**Bulk modulus and maximum zone-centre phonon frequency without LO shift calculated for crystals of two elements**

In this example, 7 crystals of two elements are compared. Their bulk modulus and maximum zone-centre phonon frequency without LO shift were calculated with PET-OMat-S, using UPET 0.3.1.

```
crystal             bulk modulus (GPa)  max. phonon at Γ, no LO shift (cm⁻¹)
Na3Bi (Fm-3m)                     18.8                                 147.4
Pd2Pt7 (P-31m)                   227.0                                 183.3
CuPd (CsCl type)                 150.6                                 208.9
NiRu5 (Pmn2_1)                   279.1                                 259.8
FeCo3 (Cu3Au type)               182.8                                 284.0
Al4In (R-3m)                      57.0                                 311.1
HfO2 (Pca2_1)                    205.6                                 718.4
```

From these values, no clear connection between bulk modulus and maximum zone-centre phonon frequency without LO shift can be drawn. The highest maximum zone-centre phonon frequency without LO shift in the table is found for HfO2 (718.4 cm⁻¹), and the lowest maximum zone-centre phonon frequency without LO shift for Na3Bi (147.4 cm⁻¹).